Below are the change in volume per atom and distance to the site's neighbours of 21 point defects in crystals that contain germanium. None of these numbers comes from experiment. They were all calculated in MACE at the MACE-MPA-0 level.

| crystal | crystal structure | defect | change in volume (%) | mean distance to neighbours (Å) |
|---|---|---|---|---|
| Sc2GeTe4 | I-4m2 | 10% Pb | 2.295 | 3.18 |
| GeTe | R3m | As-doped, cell of 32 atoms | -1.477 | 2.89 |
| WSiGe | I4mm | Sn-doped, cell of 27 atoms | 1.646 | 2.76 |
| Si5Ge3Sn6 | Cm | Mg-doped, cell of 28 atoms | -0.677 | 2.74 |
| Si3Ge2SnC2 | Pmm2 | 12.5% Bi, +3% biaxial strain in the (001) plane | 1.992 | 2.71 |
| Pd2SiGe | P2_1/m | 12.5% Zn | 0.464 | 2.66 |
| Ge15Sn | P3m1 | Sb-doped, cell of 48 atoms | 0.936 | 2.66 |
| Si2GeSn | Pmm2 | In-doped, cell of 32 atoms | 2.034 | 2.62 |
| Si5Ge3 | Cm | Mg-doped, cell of 32 atoms | 1.710 | 2.57 |
| Ti4Co7Ge6 | Im-3m | 7.14% Au | 2.050 | 2.54 |
| Ru4SiGe3 | R3 | Ga-doped, cell of 32 atoms | 0.260 | 2.53 |
| Si3Ge13 | P3m1 | 2.56% As | -0.150 | 2.49 |
| Si4Ge3Sn | Pmm2 | 25% P, +4.5% biaxial strain in the (010) plane | -1.490 | 2.48 |
| Ge | P6_3/mmc | 12.5% Ga | 0.080 | 2.47 |
| SiGe2 | C2/m | 12.5% Mn | 0.259 | 2.41 |
| Si3GeO8 | P-4 | As-doped, cell of 24 atoms | 5.211 | 2.33 |
| Ge3C | C2/m | 8.33% Sb | 4.039 | 2.25 |
| Ge3N4 | P6_3/m | Bi-doped, cell of 28 atoms | 4.735 | 2.15 |
| SiGe2Sn3N8 | Pm | In-doped, cell of 28 atoms | 1.142 | 2.10 |
| SiGeSn2O8 | Cmm2 | Al-doped, cell of 24 atoms | -4.127 | 1.95 |
| HfGeO4 | I4_1/a | N-doped, cell of 24 atoms | 0.726 | 1.80 |

Look at the change in volume per atom and distance to the site's neighbours columns side by side. No clear trend appears in this set.